# Results for crystals that contain phosphorus: density, mean nearest-neighbour distance and formation energy

Here the calculated density, mean nearest-neighbour distance and formation energy are shown for 9 crystals that contain phosphorus. The values come from PBE calculations carried out in VASP 6.6.1. No calculation is involved in the mean atomic mass, which is obtained from the formula.

```json
[
  {"crystal": "Mg2PCl", "structure": "P-4m2", "density (g/cm³)": 1.7, "mean nearest-neighbour distance (Å)": 2.5625, "mean atomic mass (u)": 28.8, "formation energy (eV/atom)": -0.63},
  {"crystal": "Al2GaP3", "structure": "Imm2", "density (g/cm³)": 2.9, "mean nearest-neighbour distance (Å)": 2.3826, "mean atomic mass (u)": 36.1, "formation energy (eV/atom)": -0.56},
  {"crystal": "Sr2Zr2P3Cl3", "structure": "Amm2", "density (g/cm³)": 3.7, "mean nearest-neighbour distance (Å)": 2.6716, "mean atomic mass (u)": 55.7, "formation energy (eV/atom)": -1.39},
  {"crystal": "YMg2PO6", "structure": "Cc", "density (g/cm³)": 3.8, "mean nearest-neighbour distance (Å)": 1.8223, "mean atomic mass (u)": 26.4, "formation energy (eV/atom)": -2.56},
  {"crystal": "AlGa2In3P6", "structure": "Pm", "density (g/cm³)": 4.1, "mean nearest-neighbour distance (Å)": 2.4454, "mean atomic mass (u)": 58.1, "formation energy (eV/atom)": -0.34},
  {"crystal": "AlGa2PN2", "structure": "Cm", "density (g/cm³)": 4.4, "mean nearest-neighbour distance (Å)": 2.0209, "mean atomic mass (u)": 37.6, "formation energy (eV/atom)": -0.45},
  {"crystal": "AlGa4P2N3", "structure": "Cm", "density (g/cm³)": 4.6, "mean nearest-neighbour distance (Å)": 2.0452, "mean atomic mass (u)": 41.0, "formation energy (eV/atom)": -0.37},
  {"crystal": "In3AsP2", "structure": "C222_1", "density (g/cm³)": 4.9, "mean nearest-neighbour distance (Å)": 2.5978, "mean atomic mass (u)": 80.2, "formation energy (eV/atom)": -0.23},
  {"crystal": "Ta2Nb2As3P", "structure": "P1", "density (g/cm³)": 9.7, "mean nearest-neighbour distance (Å)": 2.5856, "mean atomic mass (u)": 100.4, "formation energy (eV/atom)": -0.70}
]
```

In this table, a higher mean atomic mass mostly goes along with a larger mean nearest-neighbour distance. One exception is AlGa4P2N3 compared with Mg2PCl: its mean atomic mass is higher, 41.0 u against 28.8 u, but its mean nearest-neighbour distance of 2.0452 Å is smaller than the 2.5625 Å of Mg2PCl. The largest mean nearest-neighbour distance in the table belongs to Sr2Zr2P3Cl3 (2.6716 Å), and the smallest to YMg2PO6 (1.8223 Å).

With PBE, the calculated volumes are usually a little larger than the measured values, so the densities come out slightly low.